Calculated quantities: ionisation energy and band gap. Set: 17 films with (0001) faces. Method: HSE06. Program: VASP 6.6.1. Atomic positions and cell parameters were taken from a preceding PBEsol relaxation.

| crystal | crystal structure | film | ionisation energy (eV) | band gap (eV) |
|---|---|---|---|---|
| Al2O3(0001) | R-3c | 8.7 Å | 7.93 | 6.4 |
| GdCl3(0001) | P6_3/m | 8.1 Å | 9.07 | 6.3 |
| Li3Bi(0001) | P6_3/mmc | 8.5 Å | 3.30 | 1.4 |
| GeO2(0001) | P3_221 | 9.5 Å | 9.57 | 5.2 |
| In2O3(0001) | R-3c | 4.8 Å | 6.54 | 2.6 |
| Ba9GaIn2N9(0001) | – | 8 Å, In at the surface | 3.51 | 1.4 |
| Ge(0001) | P6_3/mmc | 6.6 Å, H-capped | 4.99 | 1.5 |
| SiO2(0001) | P3_221 | 5.5 Å | 9.49 | 5.2 |
| Sc2O3(0001) | P-3m1 | 11.1 Å | 7.98 | 5.7 |
| B6As(0001) | R-3m | 7.9 Å | 6.03 | 2.2 |
| Si3N4(0001) | P6_3/m | 7.3 Å | 6.64 | 3.2 |
| Mg3P2(0001) | P-3m1 | 13.0 Å | 4.26 | 2.4 |
| Ge4Br(0001) | – | 13 Å, H-capped, Br at the surface | 5.75 | 0.8 |
| Na3Sb(0001) | P6_3/mmc | 9.5 Å | 3.18 | 1.2 |
| Na3Bi(0001) | P6_3/mmc | 9.6 Å | 3.07 | 0.5 |
| Al2S3(0001) | R-3c | 10.9 Å | 7.64 | 2.2 |
| Te(0001) | P3_121 | 11.9 Å | 5.38 | 0.5 |

The data show a tendency for a larger band gap to go with a higher ionisation energy. Li3Bi(0001) and Te(0001) deviate from this tendency. Li3Bi(0001) has the larger band gap of the two (1.4 eV against 0.5 eV), yet its ionisation energy is lower than that of Te(0001) (3.30 eV against 5.38 eV). Splitting the table into the 5 crystals that contain oxygen and the remainder gives mean band gaps of 5.0 eV and 2.0 eV, respectively.